Point defects in crystals that contain zinc: change in volume per atom and distance to the site's neighbours

The table lists the change in volume per atom and distance to the site's neighbours of 13 point defects in crystals that contain zinc, calculated with PET-OMAD-S+D3(BJ) in UPET.

| crystal | crystal structure | defect | change in volume (%) | mean distance to neighbours (Å) |
|---|---|---|---|---|
| Zn6Se5S | Cm | N-doped, cell of 24 atoms | -5.133 | 1.9417 |
| ZnSnO3 | R3c | Al-doped, cell of 40 atoms | -2.106 | 1.9502 |
| Mg5ZnO6 | C2/m | Al-doped, cell of 24 atoms | 0.237 | 1.9812 |
| Mg2ZnCdO4 | Amm2 | In-doped, cell of 32 atoms | 0.233 | 2.0686 |
| MgZn3Cd2O6 | C2 | 25% Sb | 1.050 | 2.1228 |
| ZnTe | wurtzite | P-doped, cell of 36 atoms | -1.871 | 2.2890 |
| ZnSnP2 | I-42d | Ag-doped, cell of 32 atoms | 0.565 | 2.3931 |
| Cu2ZnSnSe4 | I-4 | Li-doped, cell of 32 atoms | 0.476 | 2.4125 |
| Zn2SeS | R3m | Mg-doped, cell of 28 atoms | 1.139 | 2.4495 |
| ZnCd3S4 | P-43m | 25% In | 2.010 | 2.4704 |
| Zn4Cd8Te4Se5S3 | P1 | 12.5% Au | -1.342 | 2.5991 |
| ZnCdSeS | R3m | 25% Br | 3.798 | 2.7108 |
| MgZn5Te3S3 | P3m1 | I-doped, cell of 36 atoms | 2.338 | 2.8371 |

With 2.8371 Å, the distance to the site's neighbours of I-doped MgZn5Te3S3 is the largest in the set. With 1.9417 Å, that of N-doped Zn6Se5S is the smallest. Crystals with a larger change in volume per atom tend to have a larger distance to the site's neighbours, although not without exception. An exception is MgZn3Cd2O6 with 25% Sb: its change in volume per atom is larger than that of Zn4Cd8Te4Se5S3 with 12.5% Au (1.050 % against -1.342 %), yet its distance to the site's neighbours is smaller (2.1228 Å against 2.5991 Å). A mean distance to the site's neighbours of 2.0307 Å is found for the 4 crystals that contain oxygen, and one of 2.4559 Å for the rest.